Table 1 lists the band gap, volume per atom and density of 9 crystals with the cubic perovskite structure that contain fluorine, calculated at the RPBE level with SIESTA 5.4.2.

```
crystal	band gap (eV)	volume per atom (Å³)	density (g/cm³)
KCaF3	6.233	18.849	2.4
NaCaF3	5.091	17.976	2.2
KZnF3	4.215	14.934	3.6
RbCdF3	3.360	18.830	4.5
KCdF3	3.319	18.646	3.7
KNiF3	1.521	14.052	3.7
RbNiF3	1.473	14.722	4.5
TlNiF3	1.300	14.836	7.2
RbHgF3	1.159	20.241	5.6
```

At 7.2 g/cm³, the density of TlNiF3 is the highest in the table. That of NaCaF3, 2.2 g/cm³, is the lowest. Across the table, band gap and density broadly move in opposite directions. For RbCdF3 and KNiF3, the trend does not hold: the band gap is 3.360 eV for RbCdF3 and 1.521 eV for KNiF3, whereas the density is 4.5 g/cm³ and 3.7 g/cm³, respectively, so the density of RbCdF3 is higher. For the 3 entries that contain nickel, the mean density is 5.1 g/cm³, against 3.7 g/cm³ for the others. Calculations with RPBE usually underestimate band gaps relative to measurement.